Calculated mean nearest-neighbour distance, Debye temperature, maximum zone-centre phonon frequency without LO shift and elastic constant C12 of crystals that contain germanium

Listed below are 6 crystals that contain germanium together with their mean nearest-neighbour distance, Debye temperature, maximum zone-centre phonon frequency without LO shift and elastic constant C12. Each value is the result of an AM05 calculation performed in VASP 6.6.1.

```
crystal	structure	mean nearest-neighbour distance (Å)	elastic Debye temperature (K)	max. phonon at Γ, no LO shift (cm⁻¹)	C12 (GPa)
GeSn	zinc blende	2.66	255.99	227.94	35.8
HfPdGe	half-Heusler	2.62	301.02	207.26	124.4
ZrPdGe	half-Heusler	2.64	342.99	219.31	115.9
TiPdGe	half-Heusler	2.55	354.50	249.30	126.8
HfGeO4	I-4m2	1.94	426.91	733.90	102.5
Mg2Ge	antifluorite	2.76	440.14	254.23	23.0
```

A higher elastic constant C12 mostly goes together with a smaller mean nearest-neighbour distance in this table. One departure from the trend concerns HfPdGe and HfGeO4. With an elastic constant C12 of 124.4 GPa, HfPdGe lies above HfGeO4 at 102.5 GPa, but its mean nearest-neighbour distance, 2.62 Å, is larger than that of HfGeO4, 1.94 Å. Dividing the table into the 3 crystals that contain palladium and the remainder gives mean elastic constants C12 of 122.4 GPa and 53.8 GPa, respectively.